Calculations were carried out with VASP at the r2SCAN+rVV10 level for 6 crystals of the CsCl type. The degree of spin polarisation near the Fermi level, Fermi velocity and density of states near the Fermi level obtained are listed below. The crystal structures had been relaxed beforehand with PBEsol. The column for the mean atomic mass is given by the formula and does not depend on the calculations.

| crystal | degree of spin polarisation (%) | mean Fermi velocity (×10⁵ m/s) | mean atomic mass (u) | DOS within 0.2 eV of the Fermi level (states/eV per atom) |
|---|---|---|---|---|
| CoGe | 31.6 | 7.83 | 66 | 0.245 |
| FeCo | 32.4 | 6.27 | 57 | 0.373 |
| MnFe | 41.0 | 3.86 | 55 | 0.991 |
| HfCo | 63.6 | 5.92 | 119 | 0.407 |
| TiCo | 66.0 | 4.36 | 53 | 0.606 |
| FeNi | 78.4 | 3.25 | 57 | 1.249 |

Among the crystals listed, the degree of spin polarisation near the Fermi level is highest for FeNi, at 78.4 %, and lowest for CoGe, at 31.6 %. The degree of spin polarisation near the Fermi level and the Fermi velocity are found to change in opposite directions in most cases. A departure from this tendency is seen for HfCo and MnFe. Although the degree of spin polarisation near the Fermi level of HfCo (63.6 %) is higher than that of MnFe (41.0 %), its Fermi velocity is higher, at 5.92 ×10⁵ m/s against 3.86 ×10⁵ m/s.